## Crystals that contain copper: net spin moment per atom, mean nearest-neighbour distance and density

Below are 6 crystals that contain copper with their net spin moment per atom, mean nearest-neighbour distance and density. Each value was computed in VASP at the PBEsol level.

| crystal | structure | net moment per atom (μB) | mean nearest-neighbour distance (Å) | density (g/cm³) |
|---|---|---|---|---|
| CuWPb2O6 | I4/m | 0.077 | 2.077 | 9.963 |
| Co4NiCu2Ru | P2/m | 0.914 | 2.477 | 9.776 |
| Co3Cu | I4/mmm | 1.227 | 2.468 | 9.389 |
| ZnCr4CuO8 | I-4m2 | 0.000 | 1.953 | 5.514 |
| BeCuO2 | I-42d | 0.250 | 1.721 | 4.985 |
| TiCrCuS4 | Imma | 0.414 | 2.268 | 4.124 |

The net spin moment per atom is largest for Co3Cu and smallest for ZnCr4CuO8. The two values are 1.227 μB and 0.000 μB. A larger net spin moment per atom usually goes with a larger mean nearest-neighbour distance in this table.

The trend fails for Co3Cu against Co4NiCu2Ru. Net spin moment per atom: 1.227 μB and 0.914 μB. Mean nearest-neighbour distance: 2.468 Å and 2.477 Å. The mean nearest-neighbour distance of Co3Cu is smaller despite the larger net spin moment per atom. The 3 crystals that contain oxygen have a mean net spin moment per atom of 0.109 μB. The rest average 0.852 μB.

Calculations of this kind do not show whether all of these crystals can be made. Some of them exist only on paper.